## Calculated Young's modulus, electron mean free path at 300 K and elastic constant C11 of crystals with the cubic Laves structure

Set: 7 crystals with the cubic Laves structure. Quantities: Young's modulus, electron mean free path at 300 K and elastic constant C11. Source: PBEsol calculations in the unnamed plane-wave code.

| crystal | Young's modulus (GPa) | electron mean free path at 300 K (nm) | C11 (GPa) |
|---|---|---|---|
| HfMo2 | 195.02 | 10 | 297.94 |
| ScAl2 | 176.30 | 8 | 197.06 |
| SrAl2 | 95.17 | 8 | 101.45 |
| YAl2 | 152.48 | 6 | 182.23 |
| TaNb2 | 169.54 | 6 | 284.95 |
| LaAl2 | 118.33 | 4 | 145.89 |
| LaMg2 | 47.77 | 3 | 61.39 |

Of all entries, HfMo2 shows the longest electron mean free path at 300 K, 10 nm. At the other end is LaMg2, with 3 nm. A higher Young's modulus usually goes with a longer electron mean free path at 300 K in this table. Compare YAl2 and SrAl2. YAl2 has the higher Young's modulus, 152.48 GPa against 95.17 GPa. Its electron mean free path at 300 K, 6 nm, is still shorter than the 8 nm of SrAl2. ScAl2 8 nm, YAl2 6 nm, LaAl2 4 nm. Here one element moves down its group, and the electron mean free path at 300 K falls each time.